**Effective electron mass and band gap computed for a set of crystals that contain indium**

Below are calculated effective electron mass and band gap for 8 crystals that contain indium. The method throughout is PBEsol+D3, and the code is SIESTA. Before these calculations, all structures had been relaxed with r2SCAN. No calculation is needed for the mean atomic mass: it follows from the chemical formula.

| crystal | structure | electron mass (mₑ) | band gap (eV) | mean atomic mass (u) |
|---|---|---|---|---|
| RbKInAgCl6 | F-43m | 0.3 | 0.9 | 56 |
| In2O3 | R-3c | 0.1 | 1.0 | 56 |
| AlGa2In3P6 | Pm | 0.1 | 1.2 | 58 |
| Al2In3P5 | I-4m2 | 0.2 | 1.2 | 55 |
| Ga2In2GeO8 | C2/m | 0.2 | 1.4 | 44 |
| AlIn3O6 | R3 | 0.2 | 1.7 | 47 |
| Al2Ga3InN6 | R3 | 0.2 | 2.1 | 38 |
| RbKLiInCl6 | F-43m | 0.5 | 2.7 | 46 |

Of all the entries, RbKLiInCl6 has the largest band gap, at 2.7 eV, and RbKInAgCl6 has the smallest, at 0.9 eV. The mean atomic mass and the band gap mostly move in opposite directions here, with a few crystals out of step. For AlGa2In3P6 and RbKInAgCl6 the rule breaks down. The mean atomic mass is 58 u for AlGa2In3P6 and 56 u for RbKInAgCl6, while the band gap is 1.2 eV for AlGa2In3P6 and 0.9 eV for RbKInAgCl6, so the band gap of AlGa2In3P6 is larger.